**Mercury-doped crystals: distance to the site's neighbours, change in volume per atom and substitution energy**

For 17 mercury-doped crystals, the distance to the site's neighbours, change in volume per atom and substitution energy were calculated in UPET with PET-OMAD-S. The results are tabulated here.

<table>
<tr><th>crystal</th><th>crystal structure</th><th>defect</th><th>mean distance to neighbours (Å)</th><th>change in volume (%)</th><th>substitution energy (eV)</th></tr>
<tr><td>AlNi</td><td>R-3m</td><td>Hg-doped, cell of 32 atoms</td><td>2.669</td><td>1.639</td><td>1.38</td></tr>
<tr><td>In2Pt</td><td>antifluorite</td><td>Hg-doped, cell of 24 atoms</td><td>2.806</td><td>-0.035</td><td>0.68</td></tr>
<tr><td>InAs</td><td>rock salt</td><td>Hg-doped, cell of 32 atoms</td><td>2.832</td><td>-0.098</td><td>0.59</td></tr>
<tr><td>GaAlAs2</td><td>P3m1</td><td>Hg-doped, −0.8% biaxial strain in the (0001) plane, cell of 36 atoms</td><td>2.577</td><td>0.660</td><td>1.56</td></tr>
<tr><td>SrGa2Au2</td><td>Cmme</td><td>Hg-doped, cell of 30 atoms</td><td>2.805</td><td>1.729</td><td>0.55</td></tr>
<tr><td>Ga3InSb4</td><td>R3m</td><td>Hg-doped, cell of 32 atoms</td><td>2.744</td><td>0.900</td><td>0.71</td></tr>
<tr><td>AlGa5As6</td><td>P3m1</td><td>Hg-doped, cell of 36 atoms</td><td>2.591</td><td>1.064</td><td>1.26</td></tr>
<tr><td>AlGaSbAs</td><td>Cm</td><td>Hg-doped, cell of 32 atoms</td><td>2.676</td><td>0.927</td><td>0.87</td></tr>
<tr><td>KGa3</td><td>F222</td><td>Hg-doped, cell of 24 atoms</td><td>2.787</td><td>1.322</td><td>0.05</td></tr>
<tr><td>LiGaAg2</td><td>Heusler</td><td>Hg-doped, cell of 32 atoms</td><td>2.824</td><td>1.592</td><td>0.31</td></tr>
<tr><td>ScTlS2</td><td>P6_3/mmc</td><td>Hg-doped, cell of 32 atoms</td><td>3.185</td><td>0.056</td><td>1.00</td></tr>
<tr><td>AlCuTe2</td><td>I-42d</td><td>Hg-doped, cell of 32 atoms</td><td>2.779</td><td>0.980</td><td>0.79</td></tr>
<tr><td>ZnCu2SiTe4</td><td>I-42m</td><td>Hg-doped, cell of 32 atoms</td><td>2.801</td><td>1.283</td><td>0.51</td></tr>
<tr><td>GaIn2SbAs2</td><td>P3m1</td><td>Hg-doped, cell of 24 atoms</td><td>2.650</td><td>0.859</td><td>0.74</td></tr>
<tr><td>In2Au</td><td>antifluorite</td><td>Hg-doped, cell of 24 atoms</td><td>2.877</td><td>-0.132</td><td>0.33</td></tr>
<tr><td>GaIn4As5</td><td>R3m</td><td>Hg-doped, cell of 30 atoms</td><td>2.608</td><td>-0.263</td><td>1.01</td></tr>
<tr><td>Ag2SiTe3</td><td>Cmc2_1</td><td>Hg-doped, cell of 36 atoms</td><td>2.849</td><td>0.890</td><td>0.06</td></tr>
</table>

For Hg-doped SrGa2Au2 the change in volume per atom is 1.729 %, the largest change in volume per atom listed. For Hg-doped GaIn4As5 it is -0.263 %, the smallest change in volume per atom listed. Across these crystals, the substitution energy does not follow the change in volume per atom in any clear way. The defects considered are neutral, and atoms are exchanged with the pure elements.